# Table of effective hole mass and Poisson's ratio for crystals that contain sulfur

For each of 8 crystals that contain sulfur, the file records the effective hole mass and Poisson's ratio as calculated with PBE using VASP.

```
crystal      structure  hole mass (mₑ)  Poisson's ratio
Si2Te3S             C2           0.796             0.21
BaNa2S2          P-3m1           0.994             0.25
Zn6Se5S             Cm           0.241             0.29
GaCo4AuS8        F-43m           2.563             0.30
MgCd2Te2S         Imm2           0.255             0.34
Sr2PtSO6          I4/m           1.770             0.35
ScGaAu2S4        P-3m1           0.648             0.36
Sc3CuTeSeS3        P-6           0.792             0.45
```

Of the crystals listed, Si2Te3S has the lowest Poisson's ratio (0.21) and Sc3CuTeSeS3 the highest (0.45). The Poisson's ratio of a crystal here gives little indication of its effective hole mass.

These calculations do not show whether all of these crystals can be made, and some of them exist only on paper.